With PBEsol in VASP, the effective electron mass, volume per atom and band gap were calculated for 6 crystals that contain arsenic. The results are listed in the table. No calculation gives the mean atomic mass. It is read from the formula.

\begin{tabular}{lrrrrr}
\hline
crystal & structure & electron mass (mₑ) & volume per atom (Å³) & band gap (eV) & mean atomic mass (u) \\
\hline
Li2SbAsO6 & R3 & 0.458 & 10.502 & 3.2 & 30.7 \\
OsAsP & P2\_12\_12 & 1.066 & 15.755 & 0.5 & 98.7 \\
Na3AsSe3 & P2\_13 & 1.817 & 24.395 & 2.0 & 54.4 \\
Al3Sb2As & P3m1 & 0.096 & 27.144 & 0.4 & 66.6 \\
BaMg2AsP & P4mm & 0.347 & 28.338 & 1.1 & 58.4 \\
Al8Sb7As & Fmm2 & 0.224 & 28.456 & 1.0 & 71.4 \\
\hline
\end{tabular}

In most cases, a higher mean atomic mass goes with a smaller band gap. Exceptions may occur. Against this tendency, the band gap of OsAsP (0.5 eV) is larger than that of Al3Sb2As (0.4 eV), although OsAsP has a higher mean atomic mass (98.7 u against 66.6 u). At the top of the range in band gap stands Li2SbAsO6, with 3.2 eV. At the bottom stands Al3Sb2As, with 0.4 eV. As a rule, band gaps from PBEsol are smaller than measured ones.